Calculated mean nearest-neighbour distance and density of crystals of three elements

Calculated values of the mean nearest-neighbour distance and density follow for 9 crystals of three elements. The method is PET-OMat-S, and the program is UPET.

| crystal | mean nearest-neighbour distance (Å) | density (g/cm³) |
|---|---|---|
| NiPdTe4 (P2/m) | 2.63 | 7.751 |
| MnFePd2 (Pmmm) | 2.62 | 10.439 |
| Mg2TeS (P-4m2) | 2.58 | 3.057 |
| Li3AgSe2 (Cmme) | 2.41 | 2.986 |
| LaScO3 (P-6m2) | 2.23 | 4.084 |
| La4Ni3O10 (I4/mmm) | 2.10 | 7.042 |
| Zn3SO2 (Cmc2_1) | 2.07 | 4.934 |
| Si5Sn3C4 (P3m1) | 2.07 | 4.572 |
| InAlN2 (Pmn2_1) | 1.96 | 5.395 |

In this table, the mean nearest-neighbour distance and the density show no clear relation.